Point defects in crystals that contain cadmium: gap between filled and empty levels and defect formation energy

The gap between filled and empty levels and defect formation energy given here for 6 point defects in crystals that contain cadmium are calculated values, obtained with r2SCAN+rVV10 in the unnamed plane-wave code.

```
crystal     crystal structure                                                                         defect  gap between filled and empty levels (eV)  defect formation energy (eV)
MgZn3Cd2O6                 Cm                                     Cd vacancy (site 2 of 2), cell of 35 atoms                                     0.000                          5.29
Cd4PbS5                  C2/m                                     S vacancy (next to 6 Cd), cell of 29 atoms                                     0.739                          3.55
ZnCdTeSe                   Cm                              Cd-on-Te antisite (site 2 of 3), cell of 24 atoms                                     0.000                          3.01
CdPbPF                 P4/nmm                                            Cd-on-Pb antisite, cell of 32 atoms                                     0.738                          0.70
ZnCdSeS                  Pmm2  Zn-on-Cd antisite, +0.75% biaxial strain in the (100) plane, cell of 32 atoms                                     1.407                         -0.22
Cd2SeS                  P-4m2                                             S-on-Se antisite, cell of 32 atoms                                     1.226                         -0.23
```

The S vacancy in Cd4PbS5 and the Cd-on-Pb antisite in CdPbPF have nearly the same gap between filled and empty levels (0.739 eV and 0.738 eV), but clearly different values of defect formation energy (3.55 eV and 0.70 eV). A general tendency is observed for the defect formation energy to fall as the gap between filled and empty levels rises. An exception is formed by the S vacancy in Cd4PbS5 and the Cd-on-Te antisite in ZnCdTeSe: the S vacancy in Cd4PbS5 has the larger gap between filled and empty levels (0.739 eV against 0.000 eV), yet its defect formation energy is higher (3.55 eV against 3.01 eV). The mean gap between filled and empty levels is 1.124 eV among the 3 crystals that contain sulfur and 0.246 eV among the others.